### Films that contain cobalt: calculated surface energy and mean nearest-neighbour distance

Below we give the surface energy and mean nearest-neighbour distance for 11 films that contain cobalt, as calculated with PET-OMat-S in UPET 0.3.1.

```
crystal,crystal structure,film,surface energy (J/m²),mean nearest-neighbour distance (Å)
CoAs2(001),P2_1/c,5.3 Å,0.751,2.2724
CaCo2P2(100),I4/mmm,3.9 Å,1.274,2.2296
CoNi3Pt2(100),C2/m,6.4 Å,1.442,2.5305
Al2CoPt(110),P4/mmm,4.2 Å,1.480,2.5013
Co2SiGe(001),P2_1,4.5 Å,1.721,2.2839
Fe2CoPt(110),Pmmm,8.5 Å,1.819,2.4685
CoCu(11-20),R-3m,7.4 Å,2.003,2.3988
ScCo2Si2(100),I4/mmm,3.7 Å,2.054,2.3099
CoWP(001),Pnma,10.0 Å,2.319,2.2633
Fe2CoNiB2(110),Fmm2,3.6 Å,2.411,1.9611
TaCo2(10-10),P6_3/mmc,12.4 Å,2.630,2.4620
```

The entries do not reveal a consistent dependence of the surface energy on the mean nearest-neighbour distance. Although the mean nearest-neighbour distance of CoAs2(001) (2.2724 Å) is close to that of CoWP(001) (2.2633 Å), their surface energy differs clearly, at 0.751 J/m² and 2.319 J/m².